**Comparing longitudinal speed of sound, Poisson's ratio, volume per atom and Debye temperature in crystals of two elements**

What the table holds is the longitudinal speed of sound, Poisson's ratio, volume per atom and Debye temperature of 16 crystals of two elements, and every value comes from a PBEsol calculation run in Quantum ESPRESSO.

| crystal | longitudinal speed of sound (km/s) | Poisson's ratio | volume per atom (Å³) | elastic Debye temperature (K) |
|---|---|---|---|---|
| CoSe (rock salt) | 4.94 | 0.3865 | 14.18 | 295.55 |
| HgS (wurtzite) | 3.26 | 0.3804 | 25.47 | 163.43 |
| HgSe (wurtzite) | 2.95 | 0.3763 | 28.95 | 143.61 |
| SnO2 (I4_1/amd) | 6.03 | 0.3520 | 13.76 | 402.48 |
| ZnO (rock salt) | 6.36 | 0.3358 | 9.71 | 495.19 |
| InAs (rock salt) | 3.99 | 0.3244 | 22.58 | 240.37 |
| ZnNi (P4/mmm) | 5.53 | 0.3175 | 11.44 | 423.13 |
| ZnS (wurtzite) | 5.43 | 0.3130 | 19.17 | 352.63 |
| CaCu5 (P6/mmm) | 5.01 | 0.3105 | 14.42 | 359.58 |
| ScPt2 (cubic Laves) | 4.82 | 0.3002 | 17.01 | 333.11 |
| ScTi (Pmma) | 5.78 | 0.2899 | 19.77 | 386.00 |
| NiIr3 (Cu3Au type) | 5.36 | 0.2809 | 13.33 | 414.23 |
| TaN (NiAs type) | 6.58 | 0.2405 | 10.59 | 581.12 |
| Os7Re (P-6m2) | 5.99 | 0.2299 | 13.95 | 486.06 |
| NbAs2 (C2/m) | 5.95 | 0.2184 | 17.76 | 450.73 |
| Li3N (P6_3/mmc) | 8.78 | 0.2177 | 8.43 | 853.82 |

Of all the crystals here, HgSe gives the largest volume per atom, 28.95 Å³, and Li3N the smallest volume per atom, 8.43 Å³. Broadly, crystals with a higher Debye temperature have a smaller volume per atom, though not every pair follows this. Not every pair fits. With 386.00 K, ScTi has a higher Debye temperature than CoSe (295.55 K), and still its volume per atom of 19.77 Å³ is larger than that of CoSe, 14.18 Å³.